**Table of Young's modulus, lattice parameter b and density for crystals of space group Cmmm that contain fluorine**

This table covers 8 crystals of space group Cmmm that contain fluorine. The Young's modulus, lattice parameter b and density shown for each were calculated with PBEsol, with GPAW as the code.

```
crystal,Young's modulus (GPa),b (Å),density (g/cm³)
CaZnF4,78.12,7.057,3.70
MgFeF4,89.63,6.841,3.74
Mg3FeF8,103.74,6.598,3.44
ZnCdF4,73.53,6.997,5.27
CdCoF4,72.76,6.935,5.16
MgCoF4,110.57,6.594,3.91
CaCdF4,56.55,7.284,4.09
Y2PF3,65.49,8.554,3.15
```

- Looking at the Young's modulus, MgCoF4 comes out on top with 110.57 GPa, and CaCdF4 comes last with 56.55 GPa.
- On the whole, the Young's modulus goes down as the lattice parameter b goes up: where the lattice parameter b is larger, the Young's modulus is mostly lower.
- For CaZnF4 against CdCoF4 it works the other way: the larger lattice parameter b belongs to CaZnF4 (7.057 Å against 6.935 Å), but the Young's modulus of CaZnF4 is higher (78.12 GPa against 72.76 GPa).
- On average, the Young's modulus is 101.31 GPa for the 3 crystals that contain magnesium and 69.29 GPa for all others.